### Results for crystals of space group Cm: mean nearest-neighbour distance, Young's modulus and density

The mean nearest-neighbour distance, Young's modulus and density of 15 crystals of space group Cm were computed with SevenNet 0.13.0, using SevenNet-0, and are shown in the following table.

<table>
<tr><th>crystal</th><th>mean nearest-neighbour distance (Å)</th><th>Young's modulus (GPa)</th><th>density (g/cm³)</th></tr>
<tr><td>NiCu3Pt2</td><td>2.5428</td><td>152.3</td><td>13.59</td></tr>
<tr><td>FeCoPd4</td><td>2.5948</td><td>98.7</td><td>10.57</td></tr>
<tr><td>HfTiN2</td><td>2.1713</td><td>293.8</td><td>9.83</td></tr>
<tr><td>Co2SbAs</td><td>2.3933</td><td>108.3</td><td>8.43</td></tr>
<tr><td>CaHf2ZnO4F4</td><td>2.1164</td><td>75.4</td><td>6.86</td></tr>
<tr><td>ZnIn4GeN6</td><td>2.0162</td><td>141.0</td><td>6.45</td></tr>
<tr><td>Ti6TaVC4</td><td>2.0885</td><td>172.3</td><td>5.97</td></tr>
<tr><td>In2GeSnO7</td><td>1.9083</td><td>102.8</td><td>5.60</td></tr>
<tr><td>MgZn4CdO6</td><td>2.0142</td><td>97.5</td><td>5.24</td></tr>
<tr><td>HfTi2VO8</td><td>1.8815</td><td>131.1</td><td>4.86</td></tr>
<tr><td>In4AsP3</td><td>2.5825</td><td>66.9</td><td>4.82</td></tr>
<tr><td>Zn5CdSe3S3</td><td>2.4090</td><td>61.3</td><td>4.67</td></tr>
<tr><td>Be3HgS4</td><td>2.1740</td><td>80.7</td><td>4.24</td></tr>
<tr><td>Si5Ge3Sn2</td><td>2.4495</td><td>56.4</td><td>4.13</td></tr>
<tr><td>AlGa4P4N</td><td>2.2338</td><td>77.8</td><td>3.85</td></tr>
</table>

The Young's modulus ranges from 56.4 GPa for Si5Ge3Sn2 to 293.8 GPa for HfTiN2. Crystals with a higher Young's modulus mostly have a higher density as well. Compare Ti6TaVC4 with FeCoPd4. The Young's modulus of Ti6TaVC4 is higher (172.3 GPa against 98.7 GPa), while its density is lower (5.97 g/cm³ against 10.57 g/cm³), contrary to the tendency. Two crystals of nearly equal Young's modulus, FeCoPd4 at 98.7 GPa and MgZn4CdO6 at 97.5 GPa, have a clearly different density, namely 10.57 g/cm³ and 5.24 g/cm³. The 3 crystals that contain titanium have a mean Young's modulus of 199.1 GPa. For the others, the mean is 93.3 GPa.